We start with a table of 14 crystals of space group P3m1 that contain carbon. Its columns show the Debye temperature and c-axis Drude plasma energy, each calculated with the unnamed code at the r2SCAN level.

\begin{tabular}{lrr}
\hline
crystal & elastic Debye temperature (K) & c-axis Drude plasma energy (eV) \\
\hline
NbVC & 541 & 2.9 \\
ZrHf2CN2 & 576 & 6.0 \\
Nb2WCN2 & 705 & 1.3 \\
ZrHfCN & 558 & 5.7 \\
WMoC & 505 & 7.8 \\
TaVC & 488 & 3.2 \\
Hf2NbCN2 & 574 & 5.3 \\
NbAlC2 & 505 & 1.9 \\
Hf2TiCN2 & 598 & 4.9 \\
Ta3MoC2 & 455 & 4.6 \\
HfWC & 407 & 1.5 \\
Hf2TiC2N & 624 & 4.1 \\
TaWC & 463 & 6.2 \\
TiVCN & 820 & 3.8 \\
\hline
\end{tabular}

If you compare the Debye temperature with the c-axis Drude plasma energy, you will not find any clear pattern here. Of the crystals in the table, TiVCN has the highest Debye temperature, at 820 K, and HfWC has the lowest, at 407 K.